**Point defects in crystals that contain silicon and their calculated maximum shift of a host atom and defect formation energy**

Calculations with MACE-MPA-0+D3(BJ) in MACE supply the maximum shift of a host atom and defect formation energy of the 8 point defects in crystals that contain silicon shown below.

```json
[
  {"crystal": "Si3Ge3N8", "crystal structure": "Pm", "defect": "Si vacancy (site 1 of 3), cell of 27 atoms", "max. shift of a host atom (Å)": 0.9, "defect formation energy (eV)": 10.6},
  {"crystal": "Al4SiO8", "crystal structure": "C2/m", "defect": "O vacancy (next to 4 Al), cell of 25 atoms", "max. shift of a host atom (Å)": 0.4, "defect formation energy (eV)": 8.0},
  {"crystal": "Zr2SiGeO8", "crystal structure": "Cmm2", "defect": "O vacancy (site 3 of 4), cell of 23 atoms", "max. shift of a host atom (Å)": 0.7, "defect formation energy (eV)": 4.8},
  {"crystal": "Sr4SiIBr3", "crystal structure": "P-43m", "defect": "Br vacancy, cell of 35 atoms", "max. shift of a host atom (Å)": 0.5, "defect formation energy (eV)": 3.9},
  {"crystal": "SiS2", "crystal structure": "Ibam", "defect": "S vacancy, cell of 35 atoms", "max. shift of a host atom (Å)": 0.3, "defect formation energy (eV)": 3.0},
  {"crystal": "SiC", "crystal structure": "P6_3mc", "defect": "C vacancy (site 2 of 2), cell of 31 atoms", "max. shift of a host atom (Å)": 0.1, "defect formation energy (eV)": 2.6},
  {"crystal": "Si5GeN8", "crystal structure": "Pm", "defect": "Ge-on-Si antisite (site 2 of 5), cell of 28 atoms", "max. shift of a host atom (Å)": 0.1, "defect formation energy (eV)": 2.4},
  {"crystal": "SiO2", "crystal structure": "rutile", "defect": "H interstitial, cell of 49 atoms", "max. shift of a host atom (Å)": 0.2, "defect formation energy (eV)": 1.2}
]
```

Crystals with a higher defect formation energy tend, on the whole, to have a larger maximum shift of a host atom as well. Compare the C vacancy in SiC and the H interstitial in SiO2: the defect formation energy is higher for the C vacancy in SiC (2.6 eV against 1.2 eV), whereas the maximum shift of a host atom of the C vacancy in SiC is smaller (0.1 Å against 0.2 Å). This does not follow the tendency. All defects considered are neutral. Their energies are given for atoms exchanged with the pure elements.